In the following table you will find 7 films that contain oxygen together with their band gap, ionisation energy and electron affinity. All of these numbers were calculated with HSE06 in VASP. The crystal structures used here had already been relaxed with PBEsol.

```
crystal,crystal structure,film,band gap (eV),ionisation energy (eV),electron affinity (eV)
Mg3Ge2O5(001),–,"10 Å, Ge at the surface",2.707,5.6,2.9
Th5Si5Se4O16(110),–,"13 Å, Se at the surface",2.659,5.9,3.3
Sb2O3(001),Pccn,10.8 Å,2.892,6.0,3.1
LiGaO2(001),I4_1/amd,4.3 Å,2.576,6.9,4.3
CdPdO3(010),Cc,21.3 Å,0.165,7.0,6.9
Hf2Ti2SO7(100),–,"8 Å, S at the surface",4.311,8.2,3.9
GeSnO4(001),–,"8 Å, O at the surface",2.532,8.5,6.0
```

A higher ionisation energy usually goes with a larger electron affinity here. The tendency does not hold for Sb2O3(001) and Th5Si5Se4O16(110). The ionisation energy of Sb2O3(001) is 6.0 eV and that of Th5Si5Se4O16(110) is 5.9 eV, but the electron affinity of Sb2O3(001), 3.1 eV, is smaller than the 3.3 eV of Th5Si5Se4O16(110).